## Calculated density and volume per atom of crystals of space group Amm2

For 7 crystals of space group Amm2, the density and volume per atom were calculated with PET-OMat-S using UPET. The results are given below. The mean atomic mass is derived from the formula of each crystal and is not a calculated quantity.

| crystal | density (g/cm³) | volume per atom (Å³) | mean atomic mass (u) |
|---|---|---|---|
| TiTaSi4 | 6.43 | 14.691 | 56.86 |
| YAlInN3 | 5.95 | 12.685 | 45.45 |
| SnPbO3 | 8.63 | 14.383 | 74.78 |
| PtIrRuMo3 | 14.27 | 15.053 | 129.37 |
| Zr3Ta3Sn4 | 10.06 | 21.311 | 129.14 |
| Ga4PN3 | 5.26 | 13.888 | 43.99 |
| MgTiGeO5 | 4.09 | 11.415 | 28.10 |

The largest volume per atom in the table belongs to Zr3Ta3Sn4, at 21.311 Å³. The smallest volume per atom belongs to MgTiGeO5, at 11.415 Å³. The mean atomic mass and the volume per atom generally rise together across the table. YAlInN3 and Ga4PN3 run against this tendency: YAlInN3 has the higher mean atomic mass (45.45 u against 43.99 u), yet its volume per atom is smaller (12.685 Å³ against 13.888 Å³). Although PtIrRuMo3 and Zr3Ta3Sn4 differ little in mean atomic mass, with 129.37 u and 129.14 u, the volume per atom is 15.053 Å³ for PtIrRuMo3 and 21.311 Å³ for Zr3Ta3Sn4.